Maximum atomic spin moment, band gap and density of crystals of space group R-3

Calculations with PBEsol in VASP 6.6.1 provide the maximum atomic spin moment, band gap and density of the 11 crystals of space group R-3 shown in the table below.

```
crystal	max. spin moment of an atom (μB)	band gap (eV)	density (g/cm³)
MgMnC2O6	4.5	2.2	3.4
VAl3O6	1.8	0.0	4.3
NiF3	1.2	0.2	4.5
Mn3TeO6	4.4	0.0	5.4
VGaO3	1.8	0.0	5.7
Ba2SrRuO6	1.2	0.0	6.1
Co3TeO6	2.5	0.0	6.2
CoPtF6	2.6	0.3	6.2
Mn3WO6	4.4	0.3	6.4
La2FeBiO6	3.9	0.0	7.4
FeCo6	2.5	0.0	9.3
```

No clear relation between the band gap and the density is evident in this table. FeCo6 stands at the upper end of the range, with a density of 9.3 g/cm³, and MgMnC2O6 at the lower end, with 3.4 g/cm³.